Below are elastic constant C44, volume per atom and Young's modulus of 14 crystals of space group P-6m2. We calculated them with UPET at the PET-OMat-S level.

| crystal | C44 (GPa) | volume per atom (Å³) | Young's modulus (GPa) |
|---|---|---|---|
| Li2TaZnO4 | 65.1 | 11.38 | 140.3 |
| CoCu6Pt | 40.8 | 12.33 | 133.5 |
| Ti6NbCrC4 | 33.6 | 12.60 | 158.8 |
| Co2CuAg | 40.5 | 13.00 | 140.0 |
| Cr3Fe3Sn2 | 65.0 | 14.04 | 152.3 |
| ZrHfFe4 | 55.3 | 14.23 | 153.8 |
| VIr6Re | 170.5 | 14.29 | 497.9 |
| PdIr4Si | 53.1 | 14.46 | 98.6 |
| Cr3Fe3Pb2 | 55.7 | 14.84 | 133.2 |
| FePt9 | 26.0 | 15.39 | 113.2 |
| Zr6AlSiC4 | 101.7 | 15.63 | 249.1 |
| Ni2HgPb | 27.0 | 18.37 | 93.1 |
| MgPb3 | 2.8 | 29.90 | 13.7 |
| RbTiPBr2 | 17.8 | 30.39 | 27.2 |

Where the elastic constant C44 is higher, the Young's modulus is usually higher too. An example against the trend: Cr3Fe3Pb2 has an elastic constant C44 of 55.7 GPa, Ti6NbCrC4 one of 33.6 GPa. The Young's modulus of Cr3Fe3Pb2 is 133.2 GPa, which is lower than 158.8 GPa for Ti6NbCrC4. The Young's modulus ranges from 13.7 GPa for MgPb3 to 497.9 GPa for VIr6Re.